**Crystals that contain oxygen and their calculated volume per atom, band gap, formation energy and density**

Calculated values of the volume per atom, band gap, formation energy and density for 8 crystals that contain oxygen are summarized below. The calculations used PBE as implemented in Quantum ESPRESSO 7.5.

```json
[
  {"crystal": "YScTi2O6", "structure": "P-3m1", "volume per atom (Å³)": 12.29, "band gap (eV)": 0.0, "formation energy (eV/atom)": -3.16, "density (g/cm³)": 4.4},
  {"crystal": "Ba2LaTi3O8", "structure": "P4/mmm", "volume per atom (Å³)": 13.58, "band gap (eV)": 0.0, "formation energy (eV/atom)": -3.03, "density (g/cm³)": 6.0},
  {"crystal": "TiGeO4", "structure": "F-43m", "volume per atom (Å³)": 23.15, "band gap (eV)": 4.3, "formation energy (eV/atom)": -2.31, "density (g/cm³)": 2.2},
  {"crystal": "BaLaSn2O6", "structure": "R32", "volume per atom (Å³)": 15.11, "band gap (eV)": 0.0, "formation energy (eV/atom)": -2.21, "density (g/cm³)": 6.7},
  {"crystal": "NaSbO3", "structure": "R-3", "volume per atom (Å³)": 13.70, "band gap (eV)": 2.6, "formation energy (eV/atom)": -1.57, "density (g/cm³)": 4.7},
  {"crystal": "Li2HIO", "structure": "Pnma", "volume per atom (Å³)": 19.70, "band gap (eV)": 4.3, "formation energy (eV/atom)": -1.50, "density (g/cm³)": 2.7},
  {"crystal": "Li7AgO4", "structure": "R-3m", "volume per atom (Å³)": 12.83, "band gap (eV)": 2.2, "formation energy (eV/atom)": -1.42, "density (g/cm³)": 2.4},
  {"crystal": "GeSnO4", "structure": "F-43m", "volume per atom (Å³)": 25.20, "band gap (eV)": 1.8, "formation energy (eV/atom)": -1.33, "density (g/cm³)": 2.8}
]
```

The density and the band gap broadly move in opposite directions: a higher density usually goes with a smaller band gap. An example that departs from the trend is NaSbO3. Its density of 4.7 g/cm³ lies above the 2.8 g/cm³ of GeSnO4, yet its band gap is larger: 2.6 eV against 1.8 eV. The band gaps obtained with PBE are, as a rule, smaller than measured band gaps.